### Table of minimum direct gap and density for crystals that contain tantalum

In the following table, 9 crystals that contain tantalum are compared by their minimum direct gap and density, as calculated with PBEsol+U in SIESTA 5.4.2. As a quantity determined by the formula, the mean atomic mass is not among the calculated results.

| crystal | structure | mean atomic mass (u) | minimum direct gap (eV) | density (g/cm³) |
|---|---|---|---|---|
| Ta2O5 | C2/c | 63 | 3.25 | 8.8 |
| TaSbO5 | P2/m | 55 | 0.98 | 7.3 |
| Ta2MoO8 | Cmm2 | 53 | 1.45 | 6.4 |
| TaNbO5 | Pmm2 | 51 | 2.39 | 6.1 |
| TaNbO5 | I4mm | 51 | 1.14 | 4.5 |
| Rb3TaO8 | I-42m | 47 | 3.26 | 4.8 |
| TaVO5 | P2_1/m | 45 | 1.86 | 5.8 |
| TaVO5 | P2/m | 45 | 0.84 | 6.6 |
| TaVO5 | Pmm2 | 45 | 1.50 | 5.8 |

Values of the minimum direct gap extend from 3.26 eV in the case of Rb3TaO8 to 0.84 eV in the case of TaVO5 (P2/m). A trend linking the density to the minimum direct gap cannot be discerned among these values.